Below are the minimum direct gap, ionisation energy and electron affinity for 6 films that contain sulfur. All values come from HSEsol calculations that I ran in VASP 6.6.1. All structures used here had already been relaxed with PBEsol.

| crystal | crystal structure | film | minimum direct gap (eV) | ionisation energy (eV) | electron affinity (eV) |
|---|---|---|---|---|---|
| SnSO(001) | P2_13 | 5.7 Å | 1.42 | 6.8 | 5.37 |
| Zn3SeS2(11-20) | R3m | 7.7 Å | 3.54 | 6.7 | 3.19 |
| Zn2SeS(11-20) | R3m | 5.8 Å | 3.27 | 6.5 | 3.47 |
| GaInS2(100) | Pmn2_1 | 5.7 Å | 1.52 | 6.3 | 4.95 |
| BaZnSO(100) | Cmcm | 3.9 Å | 3.78 | 5.7 | 1.87 |
| SnPbSeS(11-20) | R3m | 8.4 Å | 1.53 | 4.8 | 3.42 |

No crystal in the table exceeds SnSO(001) in electron affinity (5.37 eV), and none falls below BaZnSO(100) (1.87 eV). Sorting the table by electron affinity puts most crystals in roughly the reverse order by minimum direct gap, so a larger electron affinity usually means a smaller minimum direct gap.

An example against the trend: Zn2SeS(11-20) has a larger electron affinity than SnPbSeS(11-20), 3.47 eV compared with 3.42 eV, and still a larger minimum direct gap, 3.27 eV compared with 1.53 eV. Averaged over the 3 crystals that contain zinc, the electron affinity is 2.84 eV, against 4.58 eV for the rest. Zn2SeS(11-20) and SnPbSeS(11-20) have nearly the same electron affinity (3.47 eV and 3.42 eV) but clearly different minimum direct gaps (3.27 eV and 1.53 eV).